Calculations with LDA in GPAW 26.7.0 provided the minimum direct gaps of 18 crystals that contain gallium, which are summarized in the table below. The crystal structures used here had been relaxed beforehand with HSE06. The mean atomic mass requires no calculation of the crystal. It is obtained from the formula alone.

| crystal | structure | mean atomic mass (u) | minimum direct gap (eV) |
|---|---|---|---|
| GaAlSb2 | P3m1 | 85.06 | 0.183 |
| GaCd2AuS4 | I-42m | 77.47 | 0.173 |
| SrAlGaSe4 | P4/nbm | 71.46 | 1.919 |
| RbGaSbH | P3m1 | 69.49 | 0.517 |
| GaAlAs2 | P3m1 | 61.64 | 0.719 |
| GaCd2CuS4 | I-42m | 60.79 | 0.427 |
| Ga3SbN2 | Cmc2_1 | 59.82 | 1.104 |
| AlGa2As2P | Imm2 | 57.87 | 1.150 |
| Ga3AsN2 | Cmc2_1 | 52.02 | 1.319 |
| GaCuS2 | R-3m | 49.35 | 1.322 |
| Ga3PN2 | Cmc2_1 | 44.69 | 1.851 |
| GaN | wurtzite | 41.87 | 2.092 |
| GaAlP2 | P3m1 | 39.66 | 1.457 |
| ZnGa2O4 | spinel | 38.40 | 2.686 |
| NbGaO4 | P2/c | 37.77 | 3.225 |
| Sc5GaN6 | C2/m | 31.55 | 1.278 |
| GaSiO3 | P-31m | 29.16 | 3.794 |
| GaBN2 | P-4m2 | 27.14 | 3.574 |

Of all entries, GaCd2AuS4 shows the smallest minimum direct gap, 0.173 eV, and GaSiO3 the largest, 3.794 eV. There is a general tendency for the mean atomic mass to be lower in crystals whose minimum direct gap is larger. An exception is found in SrAlGaSe4 and AlGa2As2P. The minimum direct gap is 1.919 eV for SrAlGaSe4 and 1.150 eV for AlGa2As2P, so SrAlGaSe4 has the larger minimum direct gap, while its mean atomic mass, 71.46 u, is higher than that of AlGa2As2P, 57.87 u. The comparison of Ga3PN2 with Sc5GaN6 also runs against the tendency. Although the minimum direct gap of Ga3PN2 is larger (1.851 eV against 1.278 eV), its mean atomic mass of 44.69 u is higher than the 31.55 u found for Sc5GaN6.